For 12 crystals that contain palladium, the volume per atom, Fermi velocity and product of resistivity and mean free path were calculated with PBEsol using VASP, and the results are collected in the table below. The mean atomic mass in the table is not a calculated result but follows directly from the chemical formula.

```
crystal             mean atomic mass (u)  volume per atom (Å³)  mean Fermi velocity (×10⁵ m/s)  resistivity × mean free path (×10⁻¹⁶ Ω m²)
AuPdSnBi (P3m1)                      158                22.329                            9.14                                        10.9
CuAgPdBi (P3m1)                      122                18.390                            7.56                                        10.9
TaPd3 (I4/mmm)                       125                14.926                            5.33                                        14.9
Nb3Pd (Cmmm)                          96                16.640                            4.63                                         7.6
Pd2Mo (Immm)                         103                14.521                            4.62                                         8.4
PdPt2 (I4/mmm)                       166                14.823                            3.42                                         4.0
VPd3 (I4/mmm)                         93                14.006                            2.91                                        11.2
Ni2Pd (I4/mmm)                        75                11.885                            2.62                                         4.8
CoPd3 (Cu3Au type)                    95                13.700                            2.56                                         5.8
Pd3Pt (P-6m2)                        129                14.712                            2.53                                         4.5
FeCoPd (Imm2)                         74                12.295                            2.50                                         8.0
VPd3 (Cu3Au type)                     93                14.121                            2.26                                         8.8
```

At 9.14 ×10⁵ m/s, the Fermi velocity of AuPdSnBi is the highest in the set. At the other end, VPd3 (Cu3Au type) has a Fermi velocity of 2.26 ×10⁵ m/s. There is a broad tendency for a larger volume per atom to go with a higher Fermi velocity. Compare VPd3 (Cu3Au type) with Ni2Pd: the former has the larger volume per atom, at 14.121 Å³ against 11.885 Å³, but its Fermi velocity of 2.26 ×10⁵ m/s is lower than the 2.62 ×10⁵ m/s of Ni2Pd. Pd3Pt and VPd3 (I4/mmm) provide a further counter-example. The volume per atom is larger for Pd3Pt than for VPd3 (I4/mmm), at 14.712 Å³ and 14.006 Å³ respectively, whereas the Fermi velocity of Pd3Pt (2.53 ×10⁵ m/s) is lower than that of VPd3 (I4/mmm) (2.91 ×10⁵ m/s). Although the volume per atom of TaPd3 (14.926 Å³) is close to that of Pd3Pt (14.712 Å³), their Fermi velocity differs markedly: 5.33 ×10⁵ m/s against 2.53 ×10⁵ m/s.